The table below lists gap between filled and empty levels and maximum atomic spin moment for 7 point defects in crystals that contain magnesium. These are calculated values, obtained with LDA using SIESTA. All structures used here come from an earlier relaxation with PBE+D3(BJ).

| crystal | crystal structure | defect | gap between filled and empty levels (eV) | max. spin moment of an atom (μB) |
|---|---|---|---|---|
| CaMgCl4 | C2/m | O-doped, cell of 36 atoms | 0.58 | 0.69 |
| Mg3Cl5F | P3m1 | Cl interstitial, cell of 37 atoms | 0.59 | 0.49 |
| MgCl2 | CdI2 type | Au-doped, cell of 27 atoms | 0.05 | 0.40 |
| MgAl2SiO6 | P-3m1 | Mg vacancy, cell of 39 atoms | 0.00 | 0.31 |
| MgPbO2 | P4mm | O vacancy, cell of 31 atoms | 0.00 | 0.01 |
| MgPbI4 | P-3m1 | Pb vacancy, cell of 23 atoms | 0.00 | 0.00 |
| MgI2 | CdI2 type | Mg vacancy, cell of 26 atoms | 0.00 | 0.00 |

The mean maximum atomic spin moment is 0.53 μB for the 3 crystals that contain chlorine and 0.08 μB for all the others. Crystals with a larger maximum atomic spin moment tend to have a larger gap between filled and empty levels as well, though this is a tendency rather than a strict rule. The trend does not hold everywhere. O-doped CaMgCl4 has a larger maximum atomic spin moment than the Cl interstitial in Mg3Cl5F (0.69 μB vs. 0.49 μB), and still its gap between filled and empty levels (0.58 eV) is smaller than that of the Cl interstitial in Mg3Cl5F (0.59 eV).